# Computed maximum gap near the Fermi level and defect formation energy for point defects in crystals that contain oxygen

The table below lists the calculated maximum gap near the Fermi level and defect formation energy of 7 point defects in crystals that contain oxygen. All values were obtained with PBE in VASP 6.6.1.

```
crystal    crystal structure                                             defect  max. gap near the Fermi level (eV)  defect formation energy (eV)
CaCrO4              I4_1/amd                       Ca vacancy, cell of 35 atoms                                2.23                         10.86
GaInCdO4                Imma                       In vacancy, cell of 27 atoms                                0.90                          7.97
ScGaO3                    Cm  Ga-on-Sc antisite (6-fold site), cell of 30 atoms                                2.56                          4.40
MgZn2O3                   Cm          O vacancy (site 4 of 6), cell of 35 atoms                                1.89                          3.72
Y2O3                    C2/m          Y vacancy (site 2 of 3), cell of 29 atoms                                3.82                          3.70
HfO2                  P2_1/c                  Li interstitial, cell of 25 atoms                                3.87                          1.40
Zr2HfTiO8                 Pm  Ti-on-Zr antisite (4-fold site), cell of 24 atoms                                2.59                          1.26
```

Among these crystals, the Li interstitial in HfO2 has the largest maximum gap near the Fermi level at 3.87 eV, while the In vacancy in GaInCdO4 has the smallest at 0.90 eV. Crystals with a higher defect formation energy tend to have a smaller maximum gap near the Fermi level. Compare the Ca vacancy in CaCrO4 with the In vacancy in GaInCdO4. The defect formation energy is higher for the Ca vacancy in CaCrO4 (10.86 eV against 7.97 eV), but the maximum gap near the Fermi level of the Ca vacancy in CaCrO4 is larger (2.23 eV against 0.90 eV). With an almost equal defect formation energy, 3.72 eV for the O vacancy in MgZn2O3 and 3.70 eV for the Y vacancy in Y2O3, the two crystals still differ clearly in their maximum gap near the Fermi level: 1.89 eV against 3.82 eV. The defect energies are for neutral defects, where atoms are exchanged with the pure elements.